The following table contains the surface energy, electron affinity and mean nearest-neighbour distance of 16 films with (11-20) faces. These values were obtained by calculation with PBEsol, run in the unnamed plane-wave code.

```
crystal,crystal structure,film,surface energy (J/m²),electron affinity (eV),mean nearest-neighbour distance (Å)
La2O3(11-20),P-3m1,7.8 Å,1.07,1.21,2.29
La3YO6(11-20),P3m1,5.8 Å,1.17,1.27,2.22
Ca2NCl(11-20),R-3m,5.4 Å,1.10,2.13,2.41
LiAlO2(11-20),R-3m,8.4 Å,2.19,2.30,1.88
Be3CdSeS3(11-20),R3m,7.2 Å,0.27,3.43,2.13
MgZnO2(11-20),P3m1,4.9 Å,1.27,3.45,1.90
ScZnGaO4(11-20),R3m,6.5 Å,1.11,3.50,1.91
ZnTe(11-20),P6_422,5.0 Å,0.41,3.81,2.58
GaIn3AsN3(11-20),P3m1,3.6 Å,0.51,4.02,2.04
HgZnTe2(11-20),R3m,11.1 Å,0.22,4.12,2.65
Al3InSb3As(11-20),R3m,8.7 Å,0.84,4.19,2.57
MgTe(11-20),NiAs type,12.5 Å,0.50,4.37,2.86
GaIn4Sb5(11-20),R3m,6.8 Å,0.47,4.51,2.77
AgBr(11-20),wurtzite,13.1 Å,0.06,4.66,2.60
In2O3(11-20),R-3c,5.5 Å,1.31,5.64,2.08
MnNiF6(11-20),R-3,12.4 Å,0.91,7.92,1.81
```

The highest surface energy in the table was that of LiAlO2(11-20) (2.19 J/m²), and the lowest was that of AgBr(11-20) (0.06 J/m²). On the whole, where the surface energy was higher, the mean nearest-neighbour distance was smaller. This tendency did not hold for In2O3(11-20) and MnNiF6(11-20). Although In2O3(11-20) had the higher surface energy (1.31 J/m² against 0.91 J/m²), its mean nearest-neighbour distance of 2.08 Å was larger than the 1.81 Å of MnNiF6(11-20). Another such case was found for Ca2NCl(11-20) and GaIn3AsN3(11-20). Of the two, Ca2NCl(11-20) had the higher surface energy, at 1.10 J/m² compared with 0.51 J/m² for GaIn3AsN3(11-20), but its mean nearest-neighbour distance was larger, at 2.41 Å against 2.04 Å. For Ca2NCl(11-20) and ScZnGaO4(11-20), the surface energy was close (1.10 J/m² and 1.11 J/m²), whereas the mean nearest-neighbour distance was not: 2.41 Å for Ca2NCl(11-20) and 1.91 Å for ScZnGaO4(11-20).